For each of 14 crystals that contain copper, the table lists the maximum zone-centre phonon frequency without LO shift, minimum optical phonon frequency and density of states near the Fermi level. These are computed values, obtained with HISS as implemented in the unnamed plane-wave code.

| crystal | structure | max. phonon at Γ, no LO shift (cm⁻¹) | min. optical phonon at Γ (cm⁻¹) | DOS within 0.2 eV of the Fermi level (states/eV per atom) |
|---|---|---|---|---|
| Sr2NiCuSb2 | P-6m2 | 206 | 62 | 0.2 |
| In2Cu | I4/mcm | 174 | 70 | 0.3 |
| Sr2NiCuAs2 | P-6m2 | 224 | 77 | 0.2 |
| Y3Zn2Cu | P4/mmm | 160 | 78 | 0.6 |
| NiCuPd4Sn2 | Pmmm | 220 | 80 | 0.3 |
| Cu2Ir | CdI2 type | 240 | 90 | 0.5 |
| Cu3Sn | Pmmn | 211 | 94 | 0.2 |
| Sr2NiCuP2 | P-6m2 | 288 | 96 | 0.2 |
| Cu2Rh | CdI2 type | 237 | 97 | 0.3 |
| Cu2Ru | CdI2 type | 224 | 102 | 0.4 |
| Al2CuIr | Heusler | 323 | 122 | 0.3 |
| MnAlCu2 | Heusler | 260 | 128 | 0.3 |
| TiAlCu2 | P4/mmm | 282 | 143 | 0.4 |
| TiCu | P4/nmm | 331 | 190 | 0.4 |

- The minimum optical phonon frequency ranges from 62 cm⁻¹ for Sr2NiCuSb2 to 190 cm⁻¹ for TiCu.
- There is a tendency for the minimum optical phonon frequency to be higher when the maximum zone-centre phonon frequency without LO shift is higher.
- One exception is Sr2NiCuAs2. Its maximum zone-centre phonon frequency without LO shift is higher than that of Cu3Sn (224 cm⁻¹ against 211 cm⁻¹), and still its minimum optical phonon frequency, at 77 cm⁻¹, is lower than that of Cu3Sn, at 94 cm⁻¹.
- Going down a group in the series Sr2NiCuP2 96 cm⁻¹, Sr2NiCuAs2 77 cm⁻¹, Sr2NiCuSb2 62 cm⁻¹, the minimum optical phonon frequency decreases at every step.
- The mean minimum optical phonon frequency is 131 cm⁻¹ for the 3 crystals that contain aluminium and 94 cm⁻¹ for all others.

It should be remembered that not all of these crystals need be makeable. The calculations do not decide this, and some exist only on paper.